Calculated minimum direct gap and ionisation energy for films with (0001) faces

The table below lists minimum direct gap and ionisation energy for 10 films with (0001) faces, all calculated with LDA in SIESTA.

```
crystal         crystal structure                     film  minimum direct gap (eV)  ionisation energy (eV)
Na3P(0001)               P6_3/mmc                   13.2 Å                    0.637                    2.44
Na3Bi(0001)              P6_3/mmc                    9.6 Å                    0.229                    2.64
Rh2O3(0001)                  R-3c                    9.3 Å                    0.377                    5.13
Sb(0001)                     R-3m                    3.7 Å                    0.886                    5.16
Ge5S4O6(0001)                   –   10 Å, S at the surface                    1.773                    5.52
MgO(0001)                       –  11 Å, Mg at the surface                    3.513                    5.69
Mg3Zn2O5(0001)                  –  11 Å, Zn at the surface                    2.361                    6.21
Si3N4(0001)                P6_3/m                    5.8 Å                    2.267                    6.32
In2O3(0001)                  R-3c                    9.7 Å                    1.516                    7.12
GeO2(0001)                      –   10 Å, O at the surface                    3.561                    8.46
```

Of all crystals in the table, GeO2(0001) has the highest ionisation energy (8.46 eV) and Na3P(0001) the lowest ionisation energy (2.44 eV). On the whole, crystals with a larger minimum direct gap also have a higher ionisation energy, though not every pair follows this. MgO(0001) and In2O3(0001) don't fit this. The minimum direct gap of MgO(0001) is larger (3.513 eV vs. 1.516 eV), but its ionisation energy of 5.69 eV is lower than the 7.12 eV of In2O3(0001). Splitting the table: the 6 crystals that contain oxygen average 6.36 eV in ionisation energy, the rest 4.14 eV.